## Crystals of the Cu3Au type: shear modulus, density and lattice parameter a

Shear modulus, density and lattice parameter a, calculated with r2SCAN in the unnamed plane-wave code, for 15 crystals of the Cu3Au type. Values are below.

```
crystal,shear modulus (GPa),density (g/cm³),a (Å)
TaPt3,74,20.3,3.971
GaPt3,88,18.2,3.908
VPt3,119,17.8,3.898
Au3Pd,20,17.2,4.068
TaRh3,164,14.1,3.864
RhRu3,215,12.4,3.786
NbRh3,158,11.5,3.866
VRh3,172,11.1,3.774
Cd3Pd,27,9.9,4.202
InAg3,23,9.9,4.188
LiIn3,13,6.4,4.511
LuAl3,75,5.9,4.158
YAl3,69,3.7,4.244
TiAl3,79,3.5,3.955
Li3Cu,12,2.3,3.925
```

The shear modulus of RhRu3 is the highest here, 215 GPa. That of Li3Cu is the lowest, 12 GPa. Crystals with a larger lattice parameter a mostly have a lower shear modulus. Not without exceptions. YAl3 is an exception with respect to Li3Cu. Its lattice parameter a is larger (4.244 Å against 3.925 Å), but its shear modulus is higher (69 GPa against 12 GPa). VRh3 172 GPa, NbRh3 158 GPa, TaRh3 164 GPa. Going down the group, shear modulus changes direction along the way. Of these crystals, 4 contain rhodium. Their shear moduli average 177 GPa, against 54 GPa for the others. Lattice parameter a is almost equal for VPt3 and Li3Cu, at 3.898 Å and 3.925 Å. But shear modulus is 119 GPa for VPt3 and 12 GPa for Li3Cu.